The table below contains 11 point defects in crystals that contain rhodium, together with their outward shift of the neighbours and defect formation energy as calculated in VASP with PBE.

\begin{tabular}{lrrrr}
\hline
crystal & crystal structure & defect & mean outward shift of neighbours (Å) & defect formation energy (eV) \\
\hline
Rh3Mo & P6\_3/mmc & Mo vacancy, cell of 23 atoms & 0.00 & 2.50 \\
Al2CoRh & P4/mmm & Rh-on-Co antisite, cell of 32 atoms & 0.04 & -0.86 \\
Al2CuRh & P4/mmm & Al vacancy, cell of 31 atoms & -0.05 & 1.71 \\
Al4NiRhRu2 & R-3m & Ru-on-Rh antisite, cell of 32 atoms & -0.02 & 0.79 \\
Al2Rh & P4/mmm & Al vacancy, cell of 23 atoms & -0.04 & 1.59 \\
Zr2Rh3Mo & R-3m & Zr vacancy, cell of 23 atoms & -0.04 & 2.98 \\
RhF3 & R-3c & F vacancy, cell of 31 atoms & -0.04 & 1.72 \\
Al3CoPtRh & P4mm & Al vacancy (next to 4 Pt and 4 Rh), cell of 23 atoms & -0.01 & 1.67 \\
Rh2P & antifluorite & P-on-Rh antisite, cell of 24 atoms & 0.11 & 4.81 \\
CoRh & R-3m & Co vacancy, cell of 31 atoms & -0.01 & 1.81 \\
LiAl2Rh & I4/mmm & Al-on-Li antisite, +2\% biaxial strain in the (001) plane, cell of 32 atoms & 0.02 & 0.88 \\
\hline
\end{tabular}

The highest defect formation energy in the table belongs to the P-on-Rh antisite in Rh2P, at 4.81 eV, and the lowest to the Rh-on-Co antisite in Al2CoRh, at -0.86 eV. Knowing the outward shift of the neighbours of a crystal in this table gives no clear indication of its defect formation energy. The 6 crystals that contain aluminium have a mean defect formation energy of 0.96 eV, while the others have a mean of 2.76 eV.

The defect energies are for neutral defects, with atoms exchanged with the pure elements.